Calculated minimum direct gaps for crystals that contain mercury

Here we look at 9 crystals that contain mercury. The table shows their minimum direct gaps. We calculated these values with r2SCAN, using VASP 6.6.1. Before these calculations, the structures were relaxed. The method used for that step was PBEsol. Note the mean atomic mass in the table. It depends only on the formula and is not a calculation result.

```json
[
  {"crystal": "Cd3HgSe4", "structure": "Cm", "minimum direct gap (eV)": 0.622, "mean atomic mass (u)": 106.71},
  {"crystal": "HgCdTe2", "structure": "R3m", "minimum direct gap (eV)": 0.207, "mean atomic mass (u)": 142.05},
  {"crystal": "Cd3HgTe4", "structure": "P-43m", "minimum direct gap (eV)": 0.787, "mean atomic mass (u)": 131.03},
  {"crystal": "ZnHgS2", "structure": "P-6m2", "minimum direct gap (eV)": 0.273, "mean atomic mass (u)": 82.52},
  {"crystal": "Cd3HgSe4", "structure": "P-43m", "minimum direct gap (eV)": 0.619, "mean atomic mass (u)": 106.71},
  {"crystal": "Cd3HgSe4", "structure": "Pm", "minimum direct gap (eV)": 0.625, "mean atomic mass (u)": 106.71},
  {"crystal": "HgPb3S4", "structure": "R-3m", "minimum direct gap (eV)": 0.805, "mean atomic mass (u)": 118.80},
  {"crystal": "CdHgS2", "structure": "P-4m2", "minimum direct gap (eV)": 0.653, "mean atomic mass (u)": 94.28},
  {"crystal": "Zn4HgS5", "structure": "R3m", "minimum direct gap (eV)": 1.394, "mean atomic mass (u)": 62.24}
]
```

Let us start with the minimum direct gap. Zn4HgS5 has the largest minimum direct gap in the table, at 1.394 eV. HgCdTe2 has the smallest, at 0.207 eV. The minimum direct gap does not rise or fall in any clear way with the mean atomic mass. For these crystals, the two seem unrelated.